## Crystals of space group P4/mmm that contain sulfur: calculated minimum optical phonon frequency and lattice parameter a

The table below lists the minimum optical phonon frequency and lattice parameter a of 11 crystals of space group P4/mmm that contain sulfur, all calculated with r2SCAN in the unnamed code.

```
crystal    min. optical phonon at Γ (cm⁻¹)  a (Å)
Ge2TeS                             -176.65   4.05
Sn2SeS                             -119.46   4.19
KLaHf2S6                            -94.48   4.95
KNaTa2S6                            -73.76   4.83
LaSc2S4I                             13.76   4.82
LaSc2S4Br                            25.69   4.82
CdPbS2                               26.22   4.05
Na4Cd2CS2                            37.96   4.72
LaSc2S4Cl                            48.51   4.82
MgCdS2                               86.27   3.78
Na4Mg2CS2                            90.51   4.65
```

The lattice parameter a does not follow the minimum optical phonon frequency in any evident way here.

Where the phonon table shows a negative frequency, this denotes an imaginary frequency, so the structure cannot be considered stable in this form.